# Computed minimum direct gaps across crystals of space group R-3m

For 7 crystals of space group R-3m, I calculated minimum direct gaps with LDA in GPAW, and the table collects them. The crystal structures had been relaxed with r2SCAN+D3(BJ) before these calculations. Mean atomic masses are taken from the formulas rather than calculated.

<table>
<tr><th>crystal</th><th>mean atomic mass (u)</th><th>minimum direct gap (eV)</th></tr>
<tr><td>HfSe2</td><td>112</td><td>1.3</td></tr>
<tr><td>ZnTe</td><td>96</td><td>0.8</td></tr>
<tr><td>AlTe</td><td>77</td><td>1.3</td></tr>
<tr><td>BeTe</td><td>68</td><td>2.6</td></tr>
<tr><td>CdCl2</td><td>61</td><td>3.4</td></tr>
<tr><td>BSe</td><td>45</td><td>2.9</td></tr>
<tr><td>BS</td><td>21</td><td>3.1</td></tr>
</table>

CdCl2 has the largest minimum direct gap here (3.4 eV), and ZnTe the smallest (0.8 eV). There is a tendency for minimum direct gap and mean atomic mass to move in opposite directions: where the minimum direct gap is larger, the mean atomic mass is usually lower. An exception shows up with HfSe2, whose minimum direct gap of 1.3 eV is larger than that of ZnTe (0.8 eV). Its mean atomic mass, 112 u, is nonetheless higher than the 96 u of ZnTe. Mean minimum direct gap: 1.6 eV for the 3 crystals that contain tellurium, 2.7 eV for all the others.